# Data for copper-doped crystals: calculated density of states near the Fermi level, distance to the site's neighbours and change in volume per atom

Listed here are 8 copper-doped crystals with their density of states near the Fermi level, distance to the site's neighbours and change in volume per atom. These are calculated values, obtained with PBEsol in VASP 6.6.1, not measurements.

| crystal | crystal structure | defect | DOS within 0.4 eV of the Fermi level (states/eV per atom) | mean distance to neighbours (Å) | change in volume (%) |
|---|---|---|---|---|---|
| Li3Mg2 | P3m1 | Cu-doped, cell of 40 atoms | 0.44 | 2.95 | −2.6 |
| Li6ZnCd | R-3m | Cu-doped, cell of 32 atoms | 0.41 | 2.86 | −2.5 |
| TiPd2WSi4 | P4/mmm | Cu-doped, cell of 32 atoms | 0.46 | 2.79 | −0.4 |
| Ir | fcc | Cu-doped, cell of 27 atoms | 0.96 | 2.71 | −0.5 |
| Fe2Ni | CdI2 type | Cu-doped, cell of 27 atoms | 1.28 | 2.45 | 0.2 |
| PdPtSi | I-4m2 | Cu-doped, cell of 24 atoms | 0.42 | 2.44 | −0.5 |
| CoIrSi4 | P4/mmm | Cu-doped, cell of 24 atoms | 0.29 | 2.43 | −0.6 |
| YFe2Si2 | I4/mmm | Cu-doped, cell of 25 atoms | 0.77 | 2.34 | 0.3 |

The density of states near the Fermi level and the change in volume per atom tend to go together here. Where the density of states near the Fermi level is higher, the change in volume per atom is mostly larger as well. One exception is Cu-doped Li3Mg2. Its density of states near the Fermi level is higher than that of Cu-doped CoIrSi4 (0.44 states/eV per atom against 0.29 states/eV per atom), yet its change in volume per atom is smaller (−2.6 % against −0.6 %). Of the crystals listed, 4 contain silicon. Their mean change in volume per atom is −0.3 %, while that of the others is −1.4 %. The largest change in volume per atom in the table belongs to Cu-doped YFe2Si2 (0.3 %). The smallest change in volume per atom belongs to Cu-doped Li3Mg2 (−2.6 %).